## Band gaps of crystals that contain nitrogen

Below are 7 crystals that contain nitrogen with their band gaps. The values come from calculations with r2SCAN+D3(BJ), run in GPAW 26.7.0. The structures come from an earlier relaxation with PBEsol. Note on the mean atomic mass: it is taken from the formula. It was not calculated.

| crystal | structure | band gap (eV) | mean atomic mass (u) |
|---|---|---|---|
| Si3N4 | Fd-3m | 4.0 | 20.0 |
| GaAl3N4 | Pm-3m | 2.5 | 25.8 |
| Si2CN4 | P2_1/m | 2.4 | 17.7 |
| ZnGa6SiN8 | Pm | 2.1 | 39.0 |
| SiGe4SnN8 | R3m | 2.0 | 39.2 |
| GaIn3N4 | Pm | 0.4 | 58.8 |
| AlGaPN | P3m1 | 0.0 | 35.4 |

Crystals with a larger band gap mostly have a lower mean atomic mass. One exception is SiGe4SnN8. It has a larger band gap than AlGaPN (2.0 eV against 0.0 eV), but a higher mean atomic mass (39.2 u against 35.4 u). The band gap ranges from 0.0 eV for AlGaPN to 4.0 eV for Si3N4. Split the table into the 4 crystals that contain silicon and the rest. The mean band gap is 2.6 eV for the first group and 1.0 eV for the second.